**Calculated effective electron mass, minimum direct gap and mean nearest-neighbour distance of crystals of three elements**

Unnamed-code calculations with r2SCAN+rVV10 supplied the effective electron mass, minimum direct gap and mean nearest-neighbour distance of the 13 crystals of three elements tabulated below.

| crystal | electron mass (mₑ) | minimum direct gap (eV) | mean nearest-neighbour distance (Å) |
|---|---|---|---|
| CrWO6 (Pm) | 1.649 | 2.8 | 1.6689 |
| ZrTi3O8 (C222) | 0.697 | 2.6 | 1.9382 |
| MgSn3O4 (P4mm) | 0.472 | 2.0 | 2.1203 |
| GeSn3O4 (P4mm) | 0.252 | 1.8 | 2.1635 |
| Ga3SeS2 (C2/m) | 0.197 | 1.8 | 2.3529 |
| ZnMoN2 (P6_3/mmc) | 0.529 | 1.8 | 2.1265 |
| V2MoO8 (Cm) | 1.326 | 1.7 | 1.7180 |
| K5AgS3 (P-62m) | 0.339 | 1.6 | 2.8693 |
| Ga5InN6 (P3m1) | 0.160 | 1.2 | 1.9527 |
| Cd4HgS5 (Imm2) | 0.123 | 1.1 | 2.5336 |
| Ge7SnSe8 (Cm) | 0.245 | 1.0 | 2.5638 |
| PbBi2Te4 (R-3m) | 0.141 | 0.8 | 3.1306 |
| BaNiO2 (Cmcm) | 1.366 | 0.8 | 2.0778 |

- The mean nearest-neighbour distance ranges from 1.6689 Å for CrWO6 to 3.1306 Å for PbBi2Te4.
- A larger effective electron mass goes, on the whole, with a smaller mean nearest-neighbour distance.
- K5AgS3 runs against this tendency: its effective electron mass of 0.339 mₑ is larger than that of Ga5InN6 (0.160 mₑ), yet its mean nearest-neighbour distance, 2.8693 Å, is larger than the 1.9527 Å of Ga5InN6.